For 10 films with (100) faces, the mean nearest-neighbour distance, density of states near the Fermi level and work function were computed with PBE, using VASP. The results are given in the table.

```
crystal,crystal structure,film,mean nearest-neighbour distance (Å),DOS within 0.2 eV of the Fermi level (states/eV per atom),work function (eV)
Pt2SiGe(100),Pmn2_1,9.1 Å,2.4341,0.4,4.8
TaMo(100),–,"10 Å, Ta at the surface",2.6978,1.3,3.9
CoSbS(100),Pmn2_1,9.1 Å,2.2645,0.7,4.8
Ga2InAg3(100),–,"7 Å, Ga at the surface",2.9345,0.4,4.3
TiTaSi2(100),Immm,7.1 Å,2.5698,0.7,4.0
CoNi3Si3Ge(100),–,"8 Å, Ge at the surface",2.2973,0.4,4.9
VPt4Mo(100),C2/m,8.4 Å,2.6957,1.2,5.3
WMoSi4(100),C2/m,11.8 Å,2.5657,0.4,4.5
Pd3SiSn2(100),–,"9 Å, Si at the surface",2.5751,0.5,4.7
LiFeAs(100),–,"8 Å, Li at the surface",2.4144,0.6,4.1
```

The mean density of states near the Fermi level is 1.0 states/eV per atom for the 3 crystals that contain molybdenum and 0.5 states/eV per atom for all others. In this table there is no clear relation between the work function and the density of states near the Fermi level.